For 14 crystals that contain oxygen, the longitudinal speed of sound and minimum direct gap were calculated with PBEsol in VASP and collected in the table below.

```
crystal	structure	longitudinal speed of sound (km/s)	minimum direct gap (eV)
NaNbO3	cubic perovskite	8.734	2.39
MgCdO2	P4/mmm	6.361	2.00
KBaNbPbO6	F-43m	6.155	1.46
MgZnGa4O8	F-43m	7.133	2.94
Ti2SiSnO8	Pmmm	8.674	1.29
YInO3	R3c	6.051	2.74
KNaTa2O6	Amm2	7.251	2.32
Li6PIO5	F-43m	5.904	5.28
HfTi2SnO8	P2	6.614	3.15
CdSnO3	R3c	5.903	0.72
Ti2GeSnO8	Immm	8.074	1.52
LuTa2InO8	P2	5.298	3.68
BaCaZr2O6	Fm-3m	7.400	3.19
KCu3O2	R-3m	3.934	1.51
```

At the two ends of the range of minimum direct gap stood Li6PIO5 with 5.28 eV and CdSnO3 with 0.72 eV. Across these crystals, the longitudinal speed of sound and the minimum direct gap varied without any clear relation to each other.